### Results for ruthenium-doped crystals: substitution energy and distance to the site's neighbours

The table lists the substitution energy and distance to the site's neighbours of 9 ruthenium-doped crystals, calculated with PBE in the unnamed code.

<table>
<tr><th>crystal</th><th>crystal structure</th><th>defect</th><th>substitution energy (eV)</th><th>mean distance to neighbours (Å)</th></tr>
<tr><td>TaNbC2</td><td>P-6m2</td><td>Ru-doped, cell of 36 atoms</td><td>2.35</td><td>2.1778</td></tr>
<tr><td>FeCo3B2</td><td>Fmm2</td><td>Ru-doped, cell of 36 atoms</td><td>0.64</td><td>2.5126</td></tr>
<tr><td>FePd</td><td>R-3m</td><td>Ru-doped, cell of 32 atoms</td><td>0.61</td><td>2.7161</td></tr>
<tr><td>FeNi</td><td>Cmmm</td><td>Ru-doped, cell of 36 atoms</td><td>0.46</td><td>2.5456</td></tr>
<tr><td>Fe</td><td>I4/mmm</td><td>Ru-doped, cell of 32 atoms</td><td>0.26</td><td>2.5253</td></tr>
<tr><td>Co3Mo</td><td>P6_3/mmc</td><td>Ru-doped, cell of 24 atoms</td><td>0.16</td><td>2.5735</td></tr>
<tr><td>Os</td><td>hcp</td><td>Ru-doped, cell of 36 atoms</td><td>-0.04</td><td>2.7222</td></tr>
<tr><td>Zr3Co2Ni2Si5</td><td>Pmm2</td><td>Ru-doped, cell of 24 atoms</td><td>-0.05</td><td>2.5912</td></tr>
<tr><td>ScFeGe</td><td>P-62m</td><td>Ru-doped, cell of 27 atoms</td><td>-0.59</td><td>2.6267</td></tr>
</table>

In general, the distance to the site's neighbours falls as the substitution energy rises, although not in every case. Counter to this tendency, the distance to the site's neighbours of Ru-doped FePd (2.7161 Å) is larger than that of Ru-doped Co3Mo (2.5735 Å), even though the substitution energy of Ru-doped FePd is higher (0.61 eV vs 0.16 eV). Ru-doped Os has the largest distance to the site's neighbours in the table, at 2.7222 Å, and Ru-doped TaNbC2 the smallest, at 2.1778 Å.